Values of surface energy and mean nearest-neighbour distance in films with (100) faces

The table below lists the surface energy and mean nearest-neighbour distance of 10 films with (100) faces, all calculated with MACE-MPA-0 in MACE 0.3.16.

```
crystal         crystal structure    film  surface energy (J/m²)  mean nearest-neighbour distance (Å)
ScAlN2(100)                  C2/m  13.1 Å                    1.1                               2.0835
Mo2AsP(100)                Pmn2_1   8.3 Å                    1.8                               2.4322
AlCoCu(100)                  I4mm   5.7 Å                    2.0                               2.4316
NiPtSiGe(100)              Pmn2_1   5.2 Å                    1.4                               2.3552
ThHfSi2O8(100)              I-4m2   3.4 Å                    0.8                               1.7358
ZnCd4Te5(100)                Imm2   9.2 Å                    0.2                               2.7560
LaLuO3(100)                  Pnma   9.0 Å                    1.1                               2.1944
Ni3Sn(100)                   Pmmn   8.6 Å                    1.5                               2.5728
IrO2(100)                P4_2/mnm  11.4 Å                    1.8                               1.9719
RbAuI3(100)                  C2/m   5.9 Å                    0.1                               2.8723
```

Knowing the mean nearest-neighbour distance of a crystal here tells you little about its surface energy.